Each of the 11 crystals that contain nickel in the table was calculated with LDA using FLEUR MaX-R8.1, and the columns give their Fermi velocity and density of states near the Fermi level. These calculations start from structures relaxed with PBE, not with the method used for the properties themselves.

| crystal | structure | mean Fermi velocity (×10⁵ m/s) | DOS within 0.2 eV of the Fermi level (states/eV per atom) |
|---|---|---|---|
| Fe2Ni | antifluorite | 2.253 | 1.25 |
| AlNi | CsCl type | 7.349 | 0.42 |
| CoNiPd | P3m1 | 2.877 | 1.30 |
| NiRu | CsCl type | 3.926 | 1.22 |
| NiBi | NiAs type | 5.891 | 0.67 |
| NiPt | R-3m | 3.089 | 1.66 |
| Ni3Pd | R-3m | 2.398 | 1.79 |
| AlNiCu2 | Cmmm | 4.754 | 0.51 |
| NiIrW2 | Pmmm | 3.858 | 0.73 |
| MnAl2Ni | P4/mmm | 4.037 | 0.49 |
| AlNiCuPt | F-43m | 6.405 | 0.50 |

If the crystals are compared in pairs, the one with the higher Fermi velocity mostly has the lower density of states near the Fermi level. An exception is found in NiBi and MnAl2Ni, where the crystal with the higher Fermi velocity, NiBi (5.891 ×10⁵ m/s against 4.037 ×10⁵ m/s), has the higher density of states near the Fermi level, 0.67 states/eV per atom against 0.49 states/eV per atom. Taking the 4 crystals that contain aluminium as one group and the rest as another, the mean Fermi velocity comes to 5.636 ×10⁵ m/s and 3.470 ×10⁵ m/s. The Fermi velocity ranges from 2.253 ×10⁵ m/s for Fe2Ni to 7.349 ×10⁵ m/s for AlNi.